Band gap and volume per atom of crystals of space group P-3m1 that contain oxygen

The band gap and volume per atom shown for these 8 crystals of space group P-3m1 that contain oxygen come from PBEsol calculations run in VASP. Unlike the other columns, the mean atomic mass follows directly from the formula.

```
crystal     mean atomic mass (u)  band gap (eV)  volume per atom (Å³)
TiSiO4                        23            3.3                20.255
ZrSiO4                        31            4.1                22.535
HfTi2O6                       41            1.5                 9.614
HfSiO4                        45            4.0                22.288
Sr3ZrNb2O9                    46            0.0                13.340
CrW2O9                        47            0.0                13.008
LaIn2AsO6                     54            1.2                14.378
Ce2O3                         66            0.0                14.752
```

Of the crystals listed, ZrSiO4 has the largest volume per atom, at 22.535 Å³, and HfTi2O6 the smallest, at 9.614 Å³. As a rule, the volume per atom is larger where the band gap is larger, with some exceptions. Compared with Ce2O3, HfTi2O6 has the larger band gap (1.5 eV against 0.0 eV) and still the smaller volume per atom (9.614 Å³ against 14.752 Å³). With one element replaced by the next in its group, the volume per atom goes up at some steps and down at others: TiSiO4 20.255 Å³, ZrSiO4 22.535 Å³, HfSiO4 22.288 Å³. Calculations with PBEsol usually give band gaps smaller than the measured ones.